## Calculated distance to the site's neighbours and change in volume per atom of silver-doped crystals

For this report I calculated the distance to the site's neighbours and change in volume per atom of 17 silver-doped crystals, using CHGNet 0.3.0 in the chgnet package, and the results are gathered in the table below.

| crystal | crystal structure | defect | mean distance to neighbours (Å) | change in volume (%) |
|---|---|---|---|---|
| Al2CuSiN4 | P-6m2 | Ag-doped, cell of 32 atoms | 2.04 | 1.809 |
| SrCuO2 | P4/mmm | Ag-doped, cell of 32 atoms | 2.14 | 1.591 |
| MgZnO2 | P3m1 | Ag-doped, cell of 36 atoms | 2.26 | 2.139 |
| CrF2 | P2_1/c | Ag-doped, −1.2% biaxial strain in the (100) plane, cell of 36 atoms | 2.42 | 1.258 |
| CaF2 | fluorite | Ag-doped, cell of 24 atoms | 2.46 | 0.120 |
| ZnS | P6_3mc | Ag-doped, cell of 32 atoms | 2.49 | 1.069 |
| GaP | zinc blende | Ag-doped, cell of 54 atoms | 2.51 | 0.504 |
| Cu2SiS3 | Cmc2_1 | Ag-doped, cell of 36 atoms | 2.52 | 1.689 |
| SrPdAs | P6_3/mmc | Ag-doped, cell of 24 atoms | 2.60 | 1.127 |
| Al4Co2CuIr | R-3m | Ag-doped, cell of 32 atoms | 2.60 | 1.412 |
| Al2CdSe4 | I4_1/amd | Ag-doped, cell of 28 atoms | 2.63 | -0.258 |
| GaIr | CsCl type | Ag-doped, cell of 32 atoms | 2.75 | 1.442 |
| Li3In | Fm-3m | Ag-doped, cell of 32 atoms | 2.80 | -0.577 |
| PdIr2W | P-6m2 | Ag-doped, +0.75% biaxial strain in the (0001) plane, cell of 36 atoms | 2.81 | 0.428 |
| PtIr | R-3m | Ag-doped, cell of 32 atoms | 2.82 | 0.366 |
| Cd3Hg2Te3Se2 | R3m | Ag-doped, cell of 30 atoms | 2.82 | -0.547 |
| OsMo3 | Pm-3n | Ag-doped, cell of 32 atoms | 2.84 | 0.257 |

- Of the crystals in the table, Ag-doped OsMo3 has the largest distance to the site's neighbours (2.84 Å) and Ag-doped Al2CuSiN4 has the smallest distance to the site's neighbours (2.04 Å).
- In most cases a larger distance to the site's neighbours goes with a smaller change in volume per atom.
- Ag-doped GaIr and Ag-doped CaF2 are a case where the tendency fails, since Ag-doped GaIr has the larger distance to the site's neighbours (2.75 Å compared with 2.46 Å) but a change in volume per atom that is larger (1.442 % compared with 0.120 %).
- Another case that does not fit is Ag-doped Cu2SiS3 against Ag-doped CrF2. Although Ag-doped Cu2SiS3 has the larger distance to the site's neighbours, at 2.52 Å rather than 2.42 Å, its change in volume per atom of 1.689 % is larger than the 1.258 % calculated for Ag-doped CrF2.
- Averaged over the 4 crystals that contain copper, the distance to the site's neighbours is 2.33 Å, compared with 2.63 Å for the rest.
- Ag-doped SrPdAs and Ag-doped Al2CdSe4 have almost the same distance to the site's neighbours (2.60 Å and 2.63 Å), but their change in volume per atom differs clearly, at 1.127 % and -0.258 %.